The following table covers 6 crystals of four elements. The elastic constant C11 and mean nearest-neighbour distance given there were calculated in GPAW 26.7.0 with PBEsol.

| crystal | C11 (GPa) | mean nearest-neighbour distance (Å) |
|---|---|---|
| CsKMgSe2 (P-4m2) | 34.7 | 2.9757 |
| AlGaCdTe4 (I-4) | 43.7 | 2.6577 |
| Be3CdSe3S (R3m) | 125.5 | 2.2380 |
| Sr2ZnTeO6 (Fm-3m) | 224.8 | 2.1071 |
| SrHf2SnO6 (P4/mmm) | 385.1 | 2.2244 |
| TiAlMo2C2 (P6_3/mmc) | 409.2 | 2.2182 |

The elastic constant C11 and the mean nearest-neighbour distance tend to move in opposite directions: crystals with a higher elastic constant C11 mostly show a smaller mean nearest-neighbour distance. An exception can be seen in SrHf2SnO6, whose elastic constant C11 (385.1 GPa) is higher than that of Sr2ZnTeO6 (224.8 GPa), while its mean nearest-neighbour distance (2.2244 Å) is larger than that of Sr2ZnTeO6 (2.1071 Å). Of the crystals in the table, CsKMgSe2 has the largest mean nearest-neighbour distance, at 2.9757 Å, and Sr2ZnTeO6 has the smallest mean nearest-neighbour distance, at 2.1071 Å. It is worth keeping in mind that not all of these crystals are necessarily possible to make. Calculations like these cannot tell, and some exist only on paper.